Table of elastic constant C12 and elastic constant C44 for crystals of two elements

The table below lists elastic constant C12 and elastic constant C44 for 10 crystals of two elements, all calculated with LDA in CP2K 2026.2.

| crystal | C12 (GPa) | C44 (GPa) |
|---|---|---|
| Rb2Te (antifluorite) | 10.23 | 5 |
| SbTe (P-3m1) | 23.70 | 44 |
| SiO2 (R32) | 27.14 | 40 |
| GaSe (R3m) | 27.32 | 9 |
| ScS (rock salt) | 33.19 | 39 |
| Sb2S3 (P-3m1) | 35.07 | 11 |
| Si3C (P3m1) | 59.71 | 71 |
| SiC (P-6m2) | 88.97 | 113 |
| GaN (zinc blende) | 155.37 | 157 |
| SiO2 (rutile) | 211.12 | 254 |

The elastic constant C12 and the elastic constant C44 mostly rise together in this table. Against the trend, Sb2S3 combines a higher elastic constant C12 than SbTe (35.07 GPa versus 23.70 GPa) with a lower elastic constant C44 (11 GPa versus 44 GPa). Among the 4 crystals that contain silicon, the elastic constant C44 averages 120 GPa. The remaining crystals average 44 GPa.